**Computed maximum shift of a host atom and outward shift of the neighbours of selected point defects in crystals that contain silicon**

The table lists the maximum shift of a host atom and outward shift of the neighbours of 6 point defects in crystals that contain silicon, calculated with WC in SIESTA 5.4.2.

```
crystal  crystal structure                                      defect  max. shift of a host atom (Å)  mean outward shift of neighbours (Å)
SiSn3O8               Cmmm  O vacancy (next to 3 Sn), cell of 23 atoms                           0.24                                 -0.12
TiSiO4               F-43m                Si vacancy, cell of 23 atoms                           0.06                                 -0.06
Si3N4                Fd-3m                 N vacancy, cell of 27 atoms                           0.05                                  0.00
Si                     R-3  Si vacancy (site 2 of 2), cell of 31 atoms                           0.71                                  0.04
Zn2SiO4              I-42d                Zn vacancy, cell of 27 atoms                           0.15                                  0.05
NiSi2             fluorite                Si vacancy, cell of 23 atoms                           0.07                                  0.05
```

No clear relation between the maximum shift of a host atom and the outward shift of the neighbours is apparent in this table. The 3 crystals that contain oxygen have a mean outward shift of the neighbours of -0.04 Å, compared with 0.03 Å for the others.